### Calculation record: electron affinity, minimum direct gap, ionisation energy and surface energy of films that contain sulfur

For 6 films that contain sulfur, the electron affinity, minimum direct gap, ionisation energy and surface energy were calculated with r2SCAN+rVV10, using the unnamed code, and are listed below.

| crystal | crystal structure | film | electron affinity (eV) | minimum direct gap (eV) | ionisation energy (eV) | surface energy (J/m²) |
|---|---|---|---|---|---|---|
| Mg2AlAgS4(100) | I-42m | 14.2 Å | 4.545 | 2.10 | 6.52 | 1.07 |
| Li3PS4(100) | I-42m | 13.9 Å | 3.505 | 2.52 | 5.99 | 0.63 |
| CdPbSeS(11-20) | R3m | 8.3 Å | 3.468 | 2.19 | 5.46 | 0.41 |
| CuSbS2(100) | Pnma | 6.0 Å | 4.799 | 0.34 | 5.06 | 0.61 |
| PdS2(010) | Pbca | 5.6 Å | 4.975 | 0.87 | 5.71 | 0.60 |
| AlCu2BS4(100) | I-4 | 10.1 Å | 4.754 | 1.20 | 5.79 | 1.40 |

In most cases, a higher surface energy goes with a higher ionisation energy. CuSbS2(100) and CdPbSeS(11-20) depart from this tendency. The surface energy of CuSbS2(100) is higher (0.61 J/m² against 0.41 J/m²), but its ionisation energy is lower (5.06 eV against 5.46 eV). In the table, the surface energy of AlCu2BS4(100) (1.40 J/m²) is the highest, and that of CdPbSeS(11-20) (0.41 J/m²) the lowest.